This table holds calculated mean nearest-neighbour distance, electron affinity and ionisation energy for 9 films that contain titanium. The calculations used PBEsol as implemented in VASP.

| crystal | crystal structure | film | mean nearest-neighbour distance (Å) | electron affinity (eV) | ionisation energy (eV) |
|---|---|---|---|---|---|
| SrMgTi2O6(0001) | – | 9 Å, Sr at the surface | 1.939 | 0.67 | 3.15 |
| BaSrTiSnO6(100) | I-4 | 5.7 Å | 2.018 | 2.15 | 5.10 |
| Sr2TiO4(001) | I4/mmm | 6.3 Å | 2.148 | 2.16 | 4.06 |
| Sr2ZrTiO6(100) | I4/m | 8.4 Å | 2.043 | 3.14 | 6.09 |
| BaTiAg2Se4(001) | I222 | 4.2 Å | 2.546 | 4.05 | 5.63 |
| Cs2TiCl6(111) | Fm-3m | 5.9 Å | 2.599 | 4.27 | 6.65 |
| TiSiC2(10-10) | P6_3mc | 5.6 Å | 1.887 | 4.28 | 5.26 |
| HfTiO4(100) | Pmma | 3.9 Å | 1.898 | 4.36 | 7.12 |
| TiO2(001) | – | 7 Å, O at the surface | 1.927 | 4.71 | 6.27 |

Where the electron affinity is larger, the ionisation energy is usually higher too. TiSiC2(10-10) runs against this: its electron affinity is larger than that of Sr2ZrTiO6(100) (4.28 eV against 3.14 eV), yet its ionisation energy is lower (5.26 eV against 6.09 eV). Averaged over the 4 crystals that contain strontium, the electron affinity is 2.03 eV. Averaged over the others, it is 4.33 eV. Of all entries, TiO2(001) shows the largest electron affinity (4.71 eV) and SrMgTi2O6(0001) the smallest electron affinity (0.67 eV). TiSiC2(10-10) (4.28 eV) and HfTiO4(100) (4.36 eV) match in electron affinity. Their ionisation energy differs: 5.26 eV for TiSiC2(10-10), 7.12 eV for HfTiO4(100).